## Calculated values of density and volume per atom for crystals of space group P6_3/mcm

Calculations with PBE in Quantum ESPRESSO were carried out for 9 crystals of space group P6_3/mcm. The resulting density and volume per atom are summarized in the table. It should be kept in mind that the mean atomic mass follows from the formula and is not a calculated result.

```
crystal   mean atomic mass (u)  density (g/cm³)  volume per atom (Å³)
Ba3N                    106.50              3.9                45.434
La5Sb3                  132.48              6.6                33.100
Zr5Bi3As                128.66              9.4                22.673
Sc5Ge3                   55.33              4.5                20.302
Li2Se3C                  43.80              3.8                19.143
Li2CS3                   20.35              2.1                16.264
Mo5Si3                   70.50              8.0                14.571
V5Si3                    42.37              5.3                13.242
Fe5Si3                   45.44              6.6                11.382
```

The largest volume per atom in the table is found for Ba3N (45.434 Å³), and the smallest volume per atom for Fe5Si3 (11.382 Å³). Crystals with a higher mean atomic mass tend to have a larger volume per atom as well. Counter to the trend, Fe5Si3 shows a volume per atom of 11.382 Å³, which is smaller than the 16.264 Å³ found for Li2CS3, even though Fe5Si3 has the higher mean atomic mass (45.44 u against 20.35 u). A further exception is given by Mo5Si3 and Li2Se3C: Mo5Si3 has the higher mean atomic mass (70.50 u against 43.80 u), yet its volume per atom of 14.571 Å³ is smaller than that of Li2Se3C (19.143 Å³). The 3 crystals that contain silicon have a mean volume per atom of 13.065 Å³, compared with 26.153 Å³ for the remaining crystals.